The following maximum shift of a host atom and defect formation energy of 8 hydrogen interstitials in crystals that contain palladium come from calculations I ran in VASP with PBEsol.

| crystal | crystal structure | defect | max. shift of a host atom (Å) | defect formation energy (eV) |
|---|---|---|---|---|
| PdTe2 | CdI2 type | H interstitial, cell of 28 atoms | 0.3 | 0.82 |
| Pd2Si | P-62m | H interstitial, cell of 28 atoms | 0.2 | 0.56 |
| PdBi | NiAs type | H interstitial, cell of 33 atoms | 0.2 | 0.52 |
| PdPt3Si4 | Pm | H interstitial, cell of 33 atoms | 0.2 | 1.37 |
| PdO | P4_2/mmc | H interstitial, cell of 33 atoms | 0.1 | 0.19 |
| SrPd2Ge2 | I4/mmm | H interstitial, cell of 26 atoms | 0.1 | 0.27 |
| SrPd2 | cubic Laves | H interstitial, cell of 25 atoms | 0.1 | -0.16 |
| Pd | hcp | H interstitial, cell of 37 atoms | 0.0 | -0.32 |

Of all entries, the H interstitial in PdPt3Si4 shows the highest defect formation energy (1.37 eV) and the H interstitial in Pd the lowest (-0.32 eV). Where the defect formation energy is higher, the maximum shift of a host atom tends to be larger too. The H interstitial in PdPt3Si4 and the H interstitial in PdTe2 go against this: the H interstitial in PdPt3Si4 has the higher defect formation energy of the two (1.37 eV against 0.82 eV), yet its maximum shift of a host atom is smaller (0.2 Å against 0.3 Å).